A table of shear modulus, formation energy and Debye temperature for crystals of space group Cm

Below are the shear modulus, formation energy and Debye temperature of 20 crystals of space group Cm. None of these numbers comes from experiment. They were all calculated in UPET 0.3.1 at the PET-MAD-S 1.6 level.

| crystal | shear modulus (GPa) | formation energy (eV/atom) | elastic Debye temperature (K) |
|---|---|---|---|
| KLi3Tl2I3Br3 | 8 | -1.452 | 135.35 |
| Zn3Cd5Te2Se2S4 | 19 | -0.751 | 216.57 |
| Sn4TeSe2S5 | 24 | -0.429 | 243.05 |
| Mg2Zn2TeSe3 | 21 | -1.064 | 246.36 |
| Ir3Te2Se4 | 50 | -0.381 | 267.53 |
| Mg6Se5S | 18 | -1.506 | 270.46 |
| Si3Ge5Sn4 | 32 | 0.079 | 283.41 |
| AlGaSbAs | 34 | -0.354 | 301.46 |
| Mg2ZnSeS2 | 24 | -1.378 | 322.63 |
| Si7GeSn4 | 36 | 0.129 | 334.88 |
| Al4Sb2AsP | 35 | -0.423 | 343.84 |
| Al2GaIn3As3N3 | 43 | -0.349 | 353.59 |
| Al5GaSbAs3P2 | 39 | -0.518 | 380.33 |
| Sc3GaIn2N6 | 39 | -1.100 | 385.54 |
| Al5SbAs3P3 | 40 | -0.449 | 392.50 |
| TaNb2W3C5 | 138 | -0.310 | 480.58 |
| NaLi2Sc3N3Cl3 | 43 | -1.845 | 510.47 |
| Si11Ge | 55 | 0.001 | 555.08 |
| Sc5GaN6 | 65 | -1.801 | 569.95 |
| YScN2 | 132 | -2.053 | 705.95 |

A rough rule holds in this set. A higher shear modulus tends to come with a higher Debye temperature. Treat it as a tendency only. The trend does not hold for every pair. Compare Ir3Te2Se4 with Al4Sb2AsP. The shear modulus of Ir3Te2Se4 is 50 GPa, that of Al4Sb2AsP is 35 GPa. But the Debye temperature of Ir3Te2Se4 is lower, at 267.53 K against 343.84 K. We see the same kind of exception for Sn4TeSe2S5 and Mg6Se5S. The shear modulus is higher for Sn4TeSe2S5 (24 GPa) than for Mg6Se5S (18 GPa). The Debye temperature does not follow. It is lower for Sn4TeSe2S5 (243.05 K) than for Mg6Se5S (270.46 K). Start with the extremes. TaNb2W3C5 has the highest shear modulus in the table, at 138 GPa. KLi3Tl2I3Br3 has the lowest, at 8 GPa. In this table, 4 crystals contain scandium. Their mean shear modulus is 70 GPa. The remaining crystals average 38 GPa.